Listed below are 8 crystals that contain oxygen with their Poisson's ratio, longitudinal speed of sound, maximum zone-centre phonon frequency without LO shift and shear modulus. All values were calculated with SevenNet-l3i5+D3(BJ), using SevenNet 0.13.0.

```
crystal         structure  Poisson's ratio  longitudinal speed of sound (km/s)  max. phonon at Γ, no LO shift (cm⁻¹)  shear modulus (GPa)
ScGaCu2O4           P-3m1           0.3632                                6.37                                748.49                46.62
Sr2ZrTiO6            Amm2           0.3715                                6.06                                758.86                37.78
Ga3SbO6                R3           0.3273                                6.06                                657.77                60.62
ScAlCu2O4            C2/m           0.3453                                6.87                                715.55                53.69
ScTaPb2O6            Amm2           0.3141                                4.49                                727.75                48.20
Y2HfTiO7               Cm           0.3647                                5.60                                857.18                33.36
Mg3Ti2ZnSi2O12         P1           0.2745                                6.82                                975.63                52.89
TaNbBi2O8            P2/c           0.3805                                4.84                                870.26                32.42
```

At the top of the range in Poisson's ratio stands TaNbBi2O8, with 0.3805. At the bottom stands Mg3Ti2ZnSi2O12, with 0.2745. Broadly, as the Poisson's ratio rises here, the shear modulus falls. One exception: Ga3SbO6 has a higher Poisson's ratio than Mg3Ti2ZnSi2O12, 0.3273 against 0.2745, but a higher shear modulus, 60.62 GPa against 52.89 GPa. ScAlCu2O4 and ScTaPb2O6 give one more counter-example. With the higher Poisson's ratio of the two, 0.3453 against 0.3141, ScAlCu2O4 still has the higher shear modulus: 53.69 GPa against 48.20 GPa. For ScGaCu2O4 and Y2HfTiO7 the Poisson's ratio is nearly equal, 0.3632 against 0.3647, whilst the shear modulus is 46.62 GPa against 33.36 GPa.